**Mean nearest-neighbour distance and formation energy across crystals that contain tantalum**

Ran 12 crystals that contain tantalum in SIESTA with PBE. The table lists the resulting mean nearest-neighbour distance and formation energy.

```
crystal            mean nearest-neighbour distance (Å)  formation energy (eV/atom)
ScTaO4 (Cmmm)                                   2.0116                       -3.22
RbScTa2O6 (I-42m)                               2.1334                       -2.67
ZrTaNbGa9 (Cm)                                  2.7180                       -0.31
TaCu5 (R-3c)                                    2.5758                        0.14
Ta2NbCN2 (Imm2)                                 2.1105                       -1.04
ZrTaSi4 (Pmma)                                  2.5656                       -0.46
Ti2TaC3 (P-3m1)                                 2.1908                       -0.90
NaTaSO2 (P4/mmm)                                2.2426                       -2.10
ZrTa2Ga9 (C2/m)                                 2.7173                       -0.26
Ba3Ta2O8 (R-3m)                                 2.0470                       -3.09
Ta5NbP6 (P-6)                                   2.4481                       -0.40
TaMo2 (CdI2 type)                               2.7637                       -0.11
```

Sorting by formation energy roughly sorts by mean nearest-neighbour distance too. A higher formation energy mostly goes with a larger mean nearest-neighbour distance. TaCu5 is an exception with respect to ZrTaNbGa9. Its formation energy is higher (0.14 eV/atom against -0.31 eV/atom), but its mean nearest-neighbour distance is smaller (2.5758 Å against 2.7180 Å). Mean nearest-neighbour distance runs from 2.0116 Å for ScTaO4 up to 2.7637 Å for TaMo2.